Surface energy and mean nearest-neighbour distance for a set of films that contain ruthenium

For 13 films that contain ruthenium, the surface energy and mean nearest-neighbour distance were calculated with PET-OMAD-S using UPET 0.3.1. The results are given below.

```
crystal,crystal structure,film,surface energy (J/m²),mean nearest-neighbour distance (Å)
RuB2(100),Pmmn,7.1 Å,2.77,1.875
RuWO4(100),Cmmm,13.6 Å,1.41,1.913
Ba2RuO4(001),I4/mmm,6.7 Å,0.44,2.222
TiRuSi(001),Pnma,7.2 Å,2.40,2.397
RuGe(001),P2_13,9.8 Å,1.88,2.458
IrRuSi2(110),P4/mmm,14.8 Å,0.95,2.464
CuRu(10-10),R-3m,3.8 Å,2.40,2.477
LiGa2Ru(110),Heusler,8.6 Å,1.06,2.530
Ti5Ru4W(101),P4/mmm,9.0 Å,3.02,2.532
Ti3Ta3Cu2Ru4(10-10),P-3m1,11.4 Å,2.30,2.562
TaAlRu2(110),P4/mmm,8.7 Å,2.58,2.588
NbAl2Ru(100),I-4m2,5.9 Å,2.02,2.617
HfRu(110),CsCl type,13.8 Å,2.33,2.725
```

In these data, the surface energy gives no clear indication of the mean nearest-neighbour distance.